Table of transverse speed of sound, elastic constant C33, Poisson's ratio and minimum optical phonon frequency for crystals of space group R3

For 17 crystals of space group R3 I calculated the transverse speed of sound, elastic constant C33, Poisson's ratio and minimum optical phonon frequency with SevenNet-l3i5, using SevenNet, and collected the results below.

| crystal | transverse speed of sound (km/s) | C33 (GPa) | Poisson's ratio | min. optical phonon at Γ (cm⁻¹) |
|---|---|---|---|---|
| NaLiBi2O6 | 1.80 | 50.54 | 0.326 | 83.20 |
| Ni4Si3Ge | 2.07 | 178.69 | 0.416 | 100.99 |
| Zn6Se5S | 2.14 | 110.45 | 0.331 | 54.04 |
| KNaNb2O6 | 2.28 | 182.81 | 0.404 | 23.93 |
| GeSb2O6 | 2.32 | 202.74 | 0.298 | 95.76 |
| Ru4Si3Ge | 2.49 | 256.30 | 0.328 | 109.86 |
| Co3PdSi4 | 2.70 | 284.64 | 0.391 | 113.74 |
| CaZnSn2O6 | 2.77 | 128.90 | 0.325 | 90.84 |
| La2ScAlO6 | 2.96 | 173.02 | 0.314 | 109.36 |
| Li2PbTeO6 | 3.06 | 180.08 | 0.244 | 136.00 |
| Cd2GeSnO6 | 3.13 | 178.24 | 0.300 | 81.25 |
| MgCdGeSnO6 | 3.16 | 188.81 | 0.306 | 120.88 |
| Lu2ScAlO6 | 3.23 | 236.29 | 0.306 | 118.42 |
| LuAlGa2O6 | 3.30 | 261.64 | 0.315 | 132.20 |
| LuAl2GaO6 | 3.66 | 285.42 | 0.297 | 143.75 |
| Y3Al4GaO12 | 4.12 | 216.32 | 0.271 | 100.41 |
| TiAl3O6 | 5.17 | 356.24 | 0.292 | 233.32 |

As a rule, though with exceptions, the minimum optical phonon frequency is higher where the elastic constant C33 is higher. This does not hold for Ru4Si3Ge and Li2PbTeO6, though: the elastic constant C33 of Ru4Si3Ge is higher (256.30 GPa compared with 180.08 GPa), yet its minimum optical phonon frequency is lower than that of Li2PbTeO6 (109.86 cm⁻¹ compared with 136.00 cm⁻¹).